The table lists the formation energy, density of states near the Fermi level and mean nearest-neighbour distance of 18 crystals that contain ruthenium, calculated with AM05 in VASP 6.6.1.

| crystal | formation energy (eV/atom) | DOS within 0.2 eV of the Fermi level (states/eV per atom) | mean nearest-neighbour distance (Å) |
|---|---|---|---|
| Al3Ni2Ru (P4/mmm) | -0.680 | 0.38 | 2.5077 |
| Ti5Ru3 (P4/mmm) | -0.567 | 0.70 | 2.6213 |
| TiIrRuGe (P4mm) | -0.508 | 0.77 | 2.6164 |
| ThGa2Ru2 (I4/mmm) | -0.474 | 0.45 | 2.5923 |
| CoRuSi4 (P4/mmm) | -0.473 | 0.41 | 2.3128 |
| TaAlNiRu (P4mm) | -0.443 | 0.84 | 2.5722 |
| TiNbRu2 (P4/mmm) | -0.441 | 0.75 | 2.6488 |
| Al3Cu2Ru (P4/mmm) | -0.418 | 0.20 | 2.5545 |
| FeRuSi4 (P4/mmm) | -0.393 | 0.57 | 2.3137 |
| NbAlNiRu (P4mm) | -0.392 | 0.86 | 2.5634 |
| Al6CoRu3 (P3m1) | -0.390 | 0.50 | 2.4705 |
| PdRuSi4 (P4/mmm) | -0.367 | 0.36 | 2.4377 |
| TaNbPtRu5 (Pmm2) | -0.296 | 0.91 | 2.7099 |
| Al4Ni3Cu2Ru (P3m1) | -0.278 | 0.49 | 2.3901 |
| VIrRuGe (P4mm) | -0.267 | 0.84 | 2.5830 |
| TaNbCoRu5 (Pmm2) | -0.156 | 1.10 | 2.6639 |
| AlAgPtRu (F-43m) | -0.137 | 0.92 | 2.6614 |
| FeRu2Sn (Heusler) | 0.015 | 0.67 | 2.6557 |

TaNbPtRu5 has the largest mean nearest-neighbour distance in the set, 2.7099 Å, while CoRuSi4 has the smallest mean nearest-neighbour distance, 2.3128 Å. In general, the mean nearest-neighbour distance is larger where the density of states near the Fermi level is higher.

Compared with FeRu2Sn, NbAlNiRu goes against the tendency. Its density of states near the Fermi level is higher (0.86 states/eV per atom against 0.67 states/eV per atom), but its mean nearest-neighbour distance is smaller (2.5634 Å against 2.6557 Å). A similar exception appears for FeRuSi4 relative to Al3Cu2Ru. Its density of states near the Fermi level is higher (0.57 states/eV per atom against 0.20 states/eV per atom), while its mean nearest-neighbour distance is smaller (2.3137 Å against 2.5545 Å).